# Crystals that contain vanadium and their formation energy and mean nearest-neighbour distance

For 7 crystals that contain vanadium, the formation energy and mean nearest-neighbour distance were calculated with PBEsol, using Quantum ESPRESSO 7.5, and the results are collected in the following table. The column with the mean atomic mass requires no calculation, since it is determined by the formula alone.

| crystal | formation energy (eV/atom) | mean atomic mass (u) | mean nearest-neighbour distance (Å) |
|---|---|---|---|
| V3As2Se3 (P-62m) | −0.29 | 67.45 | 2.4821 |
| Ta2NbV3N6 (P-6) | −1.29 | 57.64 | 1.9712 |
| VAlRe2 (F-43m) | −0.11 | 112.59 | 2.6280 |
| VPb3O5 (I4/mcm) | −1.52 | 83.62 | 2.0714 |
| VCu3Se3S (R3m) | −0.51 | 63.82 | 2.2729 |
| Ba2VBiN4 (P4mm) | −0.51 | 73.83 | 2.2070 |
| VMn4Cr2W (R-3m) | −0.02 | 69.82 | 2.4079 |

VAlRe2 shows the largest mean nearest-neighbour distance in the table (2.6280 Å), while the smallest belongs to Ta2NbV3N6 (1.9712 Å). As the mean nearest-neighbour distance increases, the formation energy mostly increases too. Compare V3As2Se3 with VMn4Cr2W. The mean nearest-neighbour distance is larger for V3As2Se3 (2.4821 Å, against 2.4079 Å), while the formation energy of V3As2Se3 is lower (−0.29 eV/atom, against −0.02 eV/atom).